The table lists Poisson's ratio, elastic constant C13 and bulk modulus for 12 crystals of four elements. All values were calculated with SevenNet-l3i5 in SevenNet 0.13.0.

```
crystal	structure	Poisson's ratio	C13 (GPa)	bulk modulus (GPa)
Cs2LiLuCl6	R-3m	0.30	9.66	16.81
MgZrInC	P-6m2	0.30	28.66	61.50
KLaSn2O6	P4/mmm	0.27	87.81	146.62
La2ScAlO6	R-3	0.30	96.19	166.62
Co2NiPdSn4	P-3m1	0.41	98.77	117.38
LuAl2GaO6	R3	0.30	99.74	183.57
Sr2TaAlO6	P4/mcc	0.26	114.37	166.34
Hf3Nb3Al6C10	P-3m1	0.26	119.67	205.02
La3TiAl2O9	P4/mmm	0.30	134.69	194.12
Ta5AlSiC3	R3m	0.32	162.14	197.15
CrWMoN3	R32	0.32	165.32	313.90
TiMo3CN3	P3m1	0.34	170.72	301.91
```

The bulk modulus ranges from 16.81 GPa for Cs2LiLuCl6 to 313.90 GPa for CrWMoN3. Sorting by bulk modulus brings out a trend. A higher bulk modulus generally means a higher elastic constant C13. Against the trend, KLaSn2O6 has a higher bulk modulus than Co2NiPdSn4, 146.62 GPa against 117.38 GPa, and an elastic constant C13 that is lower, 87.81 GPa against 98.77 GPa.